# Calculated longitudinal speed of sound, transverse speed of sound and lattice parameter a of crystals of space group P-43m that contain arsenic

The following table gives the longitudinal speed of sound, transverse speed of sound and lattice parameter a of 13 crystals of space group P-43m that contain arsenic. Every value in it was calculated with PET-MAD-S 1.6 in UPET.

| crystal | longitudinal speed of sound (km/s) | transverse speed of sound (km/s) | a (Å) |
|---|---|---|---|
| In4As3P | 4.1 | 2.171 | 6.0528 |
| InB3As4 | 5.9 | 3.470 | 5.1528 |
| B4SbAs3 | 7.0 | 4.448 | 4.9088 |
| Ga4AsN3 | 6.4 | 3.680 | 4.8046 |
| In4AsN3 | 5.0 | 2.518 | 5.2728 |
| Ga4SbAs3 | 4.5 | 2.672 | 5.7928 |
| Al4SbAs3 | 5.4 | 3.089 | 5.8101 |
| In4Sb3As | 3.6 | 1.910 | 6.4303 |
| Ga4As3P | 4.9 | 2.911 | 5.6178 |
| Ga3InAs4 | 4.5 | 2.592 | 5.7858 |
| In4AsP3 | 4.5 | 2.390 | 5.9541 |
| Zn3As2P4 | 4.8 | 2.204 | 5.6352 |
| In4SbAs3 | 3.8 | 2.011 | 6.2122 |

As a rough rule, the higher the transverse speed of sound, the higher the longitudinal speed of sound, with some exceptions. I would point to Ga4SbAs3 and In4AsN3 as a case that goes against this. Although Ga4SbAs3 has the higher transverse speed of sound (2.672 km/s, compared with 2.518 km/s), its longitudinal speed of sound (4.5 km/s) is lower than that of In4AsN3 (5.0 km/s). The mean longitudinal speed of sound is 4.5 km/s for the 7 crystals that contain indium and 5.5 km/s for all others. Going down the group in the series B4SbAs3 7.0 km/s, Al4SbAs3 5.4 km/s, Ga4SbAs3 4.5 km/s, In4SbAs3 3.8 km/s, the longitudinal speed of sound falls at every step. Of the crystals in the table, B4SbAs3 has the highest longitudinal speed of sound (7.0 km/s) and In4Sb3As the lowest (3.6 km/s).